### Calculated minimum direct gap, density and effective electron mass for crystals of space group C2/m that contain oxygen

The table lists the minimum direct gap, density and effective electron mass of 12 crystals of space group C2/m that contain oxygen, calculated with PBEsol in VASP.

```
crystal	minimum direct gap (eV)	density (g/cm³)	electron mass (mₑ)
La4Y2O9	3.9	6.5	1.2
NbAlO4	3.8	4.3	1.3
Ge2OF5	3.7	4.6	0.6
Sc4GeO8	3.6	4.1	0.8
Al3Cu2AgO6	2.2	5.6	0.6
TaPb2BiO6	2.1	10.1	0.4
YAl2Cu3O6	2.0	5.2	0.7
LaTaPb2O6	1.9	9.0	0.4
AlGaCu2O4	1.6	5.7	0.5
LaAlAu2O4	1.5	8.8	0.3
LiBiO3	1.2	6.4	0.4
TaInN2O	0.7	9.3	0.4
```

Of the crystals listed, La4Y2O9 had the largest minimum direct gap (3.9 eV) and TaInN2O the smallest (0.7 eV). In general, a larger effective electron mass went together with a larger minimum direct gap, although not in every case. One deviation concerned AlGaCu2O4 and TaPb2BiO6. Although AlGaCu2O4 had the larger effective electron mass, with 0.5 mₑ against 0.4 mₑ, its minimum direct gap (1.6 eV) was smaller than that of TaPb2BiO6 (2.1 eV). For the 3 crystals that contain tantalum, the mean minimum direct gap came to 1.6 eV. For the remaining crystals it came to 2.6 eV.